**Computed elastic constant C12, Poisson's ratio, formation energy and elastic constant C11 of crystals that contain arsenic**

For 9 crystals that contain arsenic I computed elastic constant C12, Poisson's ratio, formation energy and elastic constant C11 at the PET-MAD-S 1.6 level in UPET 0.3.1. The table gives the values.

| crystal | structure | C12 (GPa) | Poisson's ratio | formation energy (eV/atom) | C11 (GPa) |
|---|---|---|---|---|---|
| Na6BiAs | P-6m2 | 19.2 | 0.289 | -0.52 | 38.1 |
| In4SbAs3 | P-43m | 42.1 | 0.309 | -0.32 | 70.7 |
| Cd2AsI | R-3m | 34.5 | 0.347 | -0.36 | 71.4 |
| AlGa3Bi2As2 | P3m1 | 36.2 | 0.256 | -0.19 | 94.9 |
| Ga5InSb4As2 | P3m1 | 31.7 | 0.254 | -0.28 | 97.1 |
| ScGaAs2 | R-3m | 66.9 | 0.377 | -0.66 | 134.7 |
| Ga7As3P4 | R3 | 41.2 | 0.237 | -0.48 | 138.3 |
| AlGa2As2N | P3m1 | 68.7 | 0.295 | -0.36 | 139.2 |
| AlAs | rock salt | 44.1 | 0.256 | -0.26 | 172.8 |

The elastic constant C11 and the elastic constant C12 tend to rise together: a higher elastic constant C11 usually comes with a higher elastic constant C12. Ga5InSb4As2 and In4SbAs3 are an exception. Ga5InSb4As2 has the higher elastic constant C11 (97.1 GPa against 70.7 GPa). Yet its elastic constant C12 is lower, at 31.7 GPa against 42.1 GPa.